## Crystals that contain oxygen: calculated band gap and formation energy

We calculate the band gap and formation energy of 16 crystals that contain oxygen with r2SCAN, using GPAW, and collect the results in the table below.

| crystal | band gap (eV) | formation energy (eV/atom) |
|---|---|---|
| ZrSiO4 (P321) | 5.144 | -3.1143 |
| SrSO3 (P2_1/m) | 4.948 | -2.3404 |
| LaYH2O4 (Pm) | 4.461 | -2.8076 |
| Mg4ScAlO7 (P6_3/mmc) | 4.298 | -3.1326 |
| ZrHfTiGeO8 (Pm) | 3.875 | -2.9859 |
| SiGe3O8 (P2) | 3.343 | -2.0138 |
| Sr2HfPbO6 (C2/m) | 2.817 | -2.7823 |
| ZrTiO4 (P-4m2) | 2.811 | -3.4108 |
| Ti2SnPb3O9 (P4/mmm) | 2.077 | -2.1783 |
| Zr3Hf3SN6O2 (Cm) | 1.646 | -2.1468 |
| NaAgO (P4/mmm) | 0.000 | -0.8035 |
| W3GeO8 (Pmmm) | 0.000 | -1.8878 |
| HgGeO3 (R32) | 0.000 | -1.0705 |
| InAgO (Cmme) | 0.000 | -0.3457 |
| InCuGeSnO6 (R3) | 0.000 | -1.5165 |
| Ba2CdGeO5 (Pmm2) | 0.000 | -2.0061 |

The formation energy and the band gap mostly move in opposite directions: where the formation energy is higher, the band gap is usually smaller. Compare SrSO3 and ZrTiO4: the formation energy is -2.3404 eV/atom for SrSO3 and -3.4108 eV/atom for ZrTiO4, while the band gap is 4.948 eV and 2.811 eV. So SrSO3 has the higher formation energy but a larger band gap. With formation energies of -2.0138 eV/atom and -2.0061 eV/atom, SiGe3O8 and Ba2CdGeO5 are close in formation energy, yet their band gaps (3.343 eV against 0.000 eV) are clearly apart.